Calculated maximum zone-centre phonon frequency without LO shift, mean nearest-neighbour distance, elastic constant C11 and elastic constant C44 for crystals of space group P-3m1

Listed below are 15 crystals of space group P-3m1. Their maximum zone-centre phonon frequency without LO shift, mean nearest-neighbour distance, elastic constant C11 and elastic constant C44 were calculated in MACE 0.3.16 with MACE-MPA-0.

| crystal | max. phonon at Γ, no LO shift (cm⁻¹) | mean nearest-neighbour distance (Å) | C11 (GPa) | C44 (GPa) |
|---|---|---|---|---|
| TaNb2CN2 | 477 | 2.19 | 448 | 133 |
| Nb2CrCN2 | 453 | 2.14 | 419 | 135 |
| NbV2O6 | 562 | 2.05 | 340 | 123 |
| ScAl3O6 | 732 | 1.91 | 323 | 138 |
| Mn3Ga2Co6Sn | 245 | 2.47 | 316 | 73 |
| CeLu2H9 | 1187 | 2.15 | 230 | 45 |
| Ta3Nb3As4C2 | 539 | 2.47 | 229 | 51 |
| Ga2InBiO6 | 606 | 2.03 | 214 | 90 |
| Ti4In2CO | 520 | 2.34 | 212 | 65 |
| Ta3Cu2 | 190 | 2.59 | 189 | 30 |
| Ni2RuSi6 | 327 | 2.37 | 185 | 37 |
| AlInCu2O4 | 710 | 1.92 | 173 | 24 |
| GeSn2S3 | 237 | 2.84 | 91 | 38 |
| VMoSe2 | 216 | 2.54 | 79 | 132 |
| Li6I3N | 654 | 2.50 | 47 | 19 |

Where elastic constant C44 is higher, elastic constant C11 is mostly higher as well. For VMoSe2 the elastic constant C44 is higher than for CeLu2H9 (132 GPa, 45 GPa), but the elastic constant C11 is lower (79 GPa, 230 GPa). TaNb2CN2 tops the table in elastic constant C11 with 448 GPa, and Li6I3N comes last with 47 GPa. TaNb2CN2 and VMoSe2 have nearly the same elastic constant C44 (133 GPa, 132 GPa) but clearly different elastic constant C11 (448 GPa, 79 GPa). 4 crystals contain niobium. Their mean elastic constant C11 is 359 GPa, that of the others 187 GPa.